## Density of states near the Fermi level and maximum atomic spin moment of point defects in crystals that contain iron

Calculations with PBEsol in GPAW were performed for 12 point defects in crystals that contain iron, and the resulting density of states near the Fermi level and maximum atomic spin moment are collected in the table below.

```
crystal      crystal structure                                     defect  DOS within 0.4 eV of the Fermi level (states/eV per atom)  max. spin moment of an atom (μB)
Al2FeB6                   C2/m  B vacancy (site 2 of 3), cell of 26 atoms                                                       0.31                               1.9
AlFe3                    Fm-3m                 Sn-doped, cell of 32 atoms                                                       0.95                               2.4
MnFe2Ni5Pt4               P4mm                                     10% Au                                                       0.92                               3.4
GeFe2O4                 spinel                 In-doped, cell of 28 atoms                                                       0.45                               3.6
FeNiB2                    Amm2                 Pd-doped, cell of 24 atoms                                                       0.46                               1.1
ScFe2                 P6_3/mmc                                   4.17% Cu                                                       0.97                               1.5
MnFeCo3Ni3                P4mm                                   8.33% Ir                                                       1.18                               2.6
Fe9Co7                   Pm-3m                 Pt-doped, cell of 32 atoms                                                       0.74                               2.7
NbFeB                    P-62m  B vacancy (6-fold site), cell of 26 atoms                                                       0.53                               0.3
FeCo3S8                    R-3                  N-doped, cell of 24 atoms                                                       0.48                               0.7
FeCo6Pt                 P4/mmm               Fe vacancy, cell of 31 atoms                                                       1.22                               2.5
FeCoNiPt                  Pmmm                                     25% Pd                                                       0.81                               2.9
```

The maximum atomic spin moment ranges from 0.3 μB for the B vacancy in NbFeB to 3.6 μB for In-doped GeFe2O4. No clear relation between the maximum atomic spin moment and the density of states near the Fermi level is seen in this table. Averaged over the 3 crystals that contain boron, the maximum atomic spin moment is 1.1 μB, and averaged over the others, 2.5 μB.